# Crystals that contain lanthanum, calculated band gap, bulk modulus, shear modulus and density

This table holds calculated band gap, bulk modulus, shear modulus and density for 6 crystals that contain lanthanum. The calculations used PBE and were run in VASP.

```
crystal            band gap (eV)  bulk modulus (GPa)  shear modulus (GPa)  density (g/cm³)
Li2LaSn (Heusler)            0.0               44.33                29.71              5.2
KLaHf2O6 (P4/mmm)            3.4              166.16                93.01              7.5
La3AlB (Pm-3m)               0.0               45.43                24.95              5.1
La2CdS4 (spinel)             1.1               53.12                18.38              4.2
La2AlGaO6 (R-3)              4.3              170.64                78.38              6.7
LaYF6 (P2/m)                 6.6               69.09                30.95              4.3
```

A higher bulk modulus tends to go with a larger band gap. This is a tendency, not a strict rule. The tendency does not hold for KLaHf2O6 and LaYF6. Here KLaHf2O6 has the higher bulk modulus, 166.16 GPa against 69.09 GPa, but a smaller band gap, 3.4 eV against 6.6 eV.